Table of distance to the site's neighbours, change in volume per atom and substitution energy for tellurium-doped crystals that contain arsenic

This table gives calculated values of the distance to the site's neighbours, change in volume per atom and substitution energy for 8 tellurium-doped crystals that contain arsenic. All values come from SevenNet-l3i5 calculations run in SevenNet.

| crystal | crystal structure | defect | mean distance to neighbours (Å) | change in volume (%) | substitution energy (eV) |
|---|---|---|---|---|---|
| AlGaSbAs | Pmm2 | Te-doped, −3% biaxial strain in the (001) plane, cell of 32 atoms | 2.707 | 0.01 | −0.4 |
| ZnCdAs4 | F222 | Te-doped, cell of 24 atoms | 2.811 | 1.18 | 0.1 |
| Al2Ga4SbAs5 | P3m1 | Te-doped, cell of 36 atoms | 2.724 | 1.50 | 0.2 |
| Al4Ga2As5P | P3m1 | Te-doped, cell of 36 atoms | 2.691 | 1.56 | 0.2 |
| YAlAsP | Pmm2 | Te-doped, cell of 32 atoms | 2.880 | 1.79 | −0.3 |
| Al3AsN2 | Imm2 | Te-doped, cell of 30 atoms | 2.673 | 2.22 | 1.0 |
| Al2AsP | P-4m2 | Te-doped, cell of 32 atoms | 2.700 | 2.59 | 0.6 |
| Ca6As2Br3Cl3 | P-4m2 | Te-doped, cell of 28 atoms | 3.045 | 2.69 | 2.4 |

As a tendency, a crystal with a larger change in volume per atom also has a higher substitution energy. One exception is Te-doped YAlAsP, whose change in volume per atom of 1.79 % is larger than the 1.50 % of Te-doped Al2Ga4SbAs5, whilst its substitution energy, −0.3 eV, is lower than 0.2 eV. Among the crystals in the table, 3 contain gallium. Their mean change in volume per atom is 1.02 %, compared with 2.09 % for all others.

The defects are neutral, and their energies are given for atoms exchanged with the pure elements.